The band gaps in this table rest on calculations with PW91 in SIESTA and cover 9 crystals that contain tin. The geometries rest on a prior relaxation with PBEsol, a different method from the one used for the values. The mean atomic mass listed here derives from the formula and needs no calculation.

| crystal | structure | mean atomic mass (u) | band gap (eV) |
|---|---|---|---|
| Cd4SiSnO8 | F-43m | 51.74 | 0.58 |
| PtSn3SeS7 | R3m | 71.22 | 0.79 |
| BaSnO3 | cubic perovskite | 60.81 | 0.62 |
| Mn3Sn | P6_3/mmc | 70.88 | 0.00 |
| Ti6InSn | P-6m2 | 65.09 | 0.00 |
| SnPbTeSe | P4/mmm | 133.12 | 0.00 |
| Sn2SeS3 | Imm2 | 68.76 | 0.65 |
| Si3GeSn2 | Imm2 | 65.72 | 0.23 |
| CdCu2SnO4 | P-3m1 | 52.78 | 0.00 |

Compare PtSn3SeS7 and Mn3Sn. Their mean atomic masses almost agree, 71.22 u against 70.88 u, but their band gaps differ clearly, 0.79 eV against 0.00 eV. The table reveals no clear link between the mean atomic mass and the band gap.

The band gaps from PW91 usually fall below the measured ones.